Crystals of 5 elements: volume per atom and longitudinal speed of sound

The table lists volume per atom and longitudinal speed of sound for 10 crystals of 5 elements. All values were calculated with MACE-MPA-0 in MACE.

```
crystal        structure  volume per atom (Å³)  longitudinal speed of sound (km/s)
Ta3Nb4VC2N6           Cm                  10.9                                 7.0
Y4Hf2TiSnO14        C2/m                  12.9                                 7.0
LaScAlGaO6            R3                  11.2                                 7.1
Mg6ScAl2GaO12         Pm                  11.6                                 7.6
BaScAlB2O7            R3                  16.6                                 5.9
CsScWMoO8           P3m1                  21.7                                 3.4
LaYTaNbO8             P2                  13.4                                 5.8
Mg5ZnTeSe3S2          Pm                  26.4                                 4.7
NaSr6LiIr2O12        R32                  14.3                                 5.1
ZrHfTi2Cr2N6          C2                  10.1                                 6.8
```

The volume per atom ranges from 10.1 Å³ for ZrHfTi2Cr2N6 to 26.4 Å³ for Mg5ZnTeSe3S2. Sorting by longitudinal speed of sound brings out an inverse trend. A higher longitudinal speed of sound generally means a smaller volume per atom. The tendency does not always hold. For Mg6ScAl2GaO12, the longitudinal speed of sound is higher than for ZrHfTi2Cr2N6 (7.6 km/s against 6.8 km/s), and still its volume per atom is larger (11.6 Å³ against 10.1 Å³).